### Crystals of space group I-4 that contain boron: calculated volume per atom and maximum atomic spin moment

We calculated the volume per atom and maximum atomic spin moment of 9 crystals of space group I-4 that contain boron with PBE as implemented in VASP, and the table that follows reports the values obtained. Unlike the other columns, the mean atomic mass was not calculated but derived from the formula of each crystal.

```
crystal,volume per atom (Å³),max. spin moment of an atom (μB),mean atomic mass (u)
Mn5Pd5B2,12.9,3.4,69.03
NiMo2B,11.9,0.0,65.35
Cr2PdB,11.1,0.0,55.31
FeCoPdB,10.8,2.6,58.00
V2NiB,10.7,0.0,42.85
VFeNiB,10.0,1.6,44.07
Cr2CoB,9.7,0.0,43.43
Fe2CoB,9.6,2.3,45.36
MnFeNiB,9.4,1.8,45.07
```

Of all the crystals listed, Mn5Pd5B2 shows the largest volume per atom (12.9 Å³) and MnFeNiB the smallest (9.4 Å³). Crystals with a higher mean atomic mass tend to have a larger volume per atom as well, although the trend is not strict. One pair that departs from this trend is Fe2CoB and V2NiB. Although the mean atomic mass of Fe2CoB is higher (45.36 u compared with 42.85 u), its volume per atom of 9.6 Å³ is smaller than the 10.7 Å³ found for V2NiB. Averaged over the 3 crystals that contain palladium, the volume per atom comes to 11.6 Å³, compared with 10.2 Å³ for the others.

These results say nothing about whether all of the crystals can be made, and some of them have so far existed only on paper.